### Crystals of two elements: minimum direct gaps

Using VASP 6.6.1 with LAK, the minimum direct gaps were calculated for 19 crystals of two elements, and the results are collected in the table below. The crystal structures used here had been relaxed beforehand with a different method, r2SCAN. The mean atomic mass is included for comparison. It is found from the formula rather than from the calculations.

```
crystal             minimum direct gap (eV)  mean atomic mass (u)
CuF (wurtzite)                         0.89                  41.3
InO (I4/mmm)                           1.26                  65.4
Sn3N4 (Fd-3m)                          1.32                  58.9
Zr3N4 (Fd-3m)                          1.36                  47.1
Zr3N4 (R-3m)                           1.62                  47.1
Sc2Se3 (Immm)                          1.79                  65.4
ZnTe (P6_3mc)                          2.06                  96.5
In2O3 (R-3c)                           2.12                  55.5
RbO (Immm)                             2.20                  50.7
Y2Se3 (Immm)                           2.43                  82.9
AlS (Pnnm)                             2.48                  29.5
GaS (Pnnm)                             2.65                  50.9
SnO2 (Fd-3m)                           2.73                  50.2
K2S (antifluorite)                     2.88                  36.8
SiC (P3m1)                             4.01                  20.0
LiC (Immm)                             4.12                   9.5
AlN (zinc blende)                      5.36                  20.5
SiO2 (I4/mmm)                          5.68                  20.0
AlN (rock salt)                        7.01                  20.5
```

The mean atomic mass and the minimum direct gap tend to move in opposite directions, so a higher mean atomic mass usually comes with a smaller minimum direct gap. An exception is Y2Se3: its mean atomic mass is higher than that of CuF (82.9 u against 41.3 u), yet its minimum direct gap is larger (2.43 eV against 0.89 eV).